Calculations with PET-OMat-S in UPET were made for 15 aluminium vacancies, and the outward shift of the neighbours and defect formation energy obtained from them are listed below.

| crystal | crystal structure | defect | mean outward shift of neighbours (Å) | defect formation energy (eV) |
|---|---|---|---|---|
| Al4PN3 | P3m1 | Al vacancy (site 3 of 4), cell of 31 atoms | 0.168 | 4.9 |
| Al5AsP4 | Imm2 | Al vacancy (next to 1 As and 3 P), cell of 29 atoms | −0.102 | 4.9 |
| Al2AsP | R3m | Al vacancy (next to 4 As), cell of 31 atoms | −0.100 | 3.8 |
| Al3Ga3SbAs5 | P3m1 | Al vacancy (site 2 of 3), cell of 35 atoms | −0.143 | 3.5 |
| Al6CoRu3 | P3m1 | Al vacancy (site 2 of 6), cell of 29 atoms | −0.061 | 3.1 |
| AlInTeC | R3m | Al vacancy, cell of 27 atoms | 0.427 | 3.0 |
| AlGa2As2N | Pm | Al vacancy (next to 4 As), cell of 23 atoms | −0.262 | 2.5 |
| AlIn2SbAs2 | Imm2 | Al vacancy, cell of 29 atoms | −0.283 | 2.5 |
| Al4Sb3P | P-42m | Al vacancy, −1% biaxial strain in the (001) plane, cell of 31 atoms | −0.305 | 2.4 |
| Al3In3SbAs5 | P3m1 | Al vacancy (next to 1 As and 3 Sb), cell of 35 atoms | −0.321 | 2.3 |
| AlNi3 | Cu3Au type | Al vacancy, cell of 31 atoms | −0.039 | 2.0 |
| CeAl2 | cubic Laves | Al vacancy, cell of 23 atoms | 0.005 | 1.7 |
| Zr2Al | P6_3/mmc | Al vacancy, cell of 35 atoms | 0.000 | 1.7 |
| TiTaAl4 | Amm2 | Al vacancy (site 2 of 4), cell of 35 atoms | −0.040 | 1.5 |
| Ca2Al3As3 | P4mm | Al vacancy (10-fold site), cell of 31 atoms | 0.126 | 0.0 |

Across these crystals, the outward shift of the neighbours did not follow the defect formation energy in any recognisable way. Of all the crystals listed, the Al vacancy in AlInTeC had the largest outward shift of the neighbours and the Al vacancy in Al3In3SbAs5 the smallest.